**Mean nearest-neighbour distance and surface energy of films that contain scandium**

Below are 9 films that contain scandium. For each, mean nearest-neighbour distance and surface energy were computed with MACE-MPA-0 in MACE 0.3.16.

```
crystal	crystal structure	film	mean nearest-neighbour distance (Å)	surface energy (J/m²)
ScAgS2(11-20)	R3m	5.6 Å	2.45	0.545
ScVO4(101)	I4_1/a	13.2 Å	1.81	0.597
LaScTe(100)	P4/nmm	4.4 Å	3.06	0.796
MgSc(110)	CsCl type	7.6 Å	3.04	0.994
Sc2In(11-20)	P6_3/mmc	7.5 Å	3.03	1.068
ScNb(11-20)	WC type	9.2 Å	2.82	1.278
ScN(001)	rock salt	15.8 Å	2.21	1.392
ScRu(110)	CsCl type	13.6 Å	2.72	1.806
LuSc2N3(10-10)	P-3m1	5.6 Å	2.04	2.502
```

At the top for mean nearest-neighbour distance stands LaScTe(100), with 3.06 Å. At the bottom stands ScVO4(101), with 1.81 Å. The surface energy does not follow the mean nearest-neighbour distance in any clear way.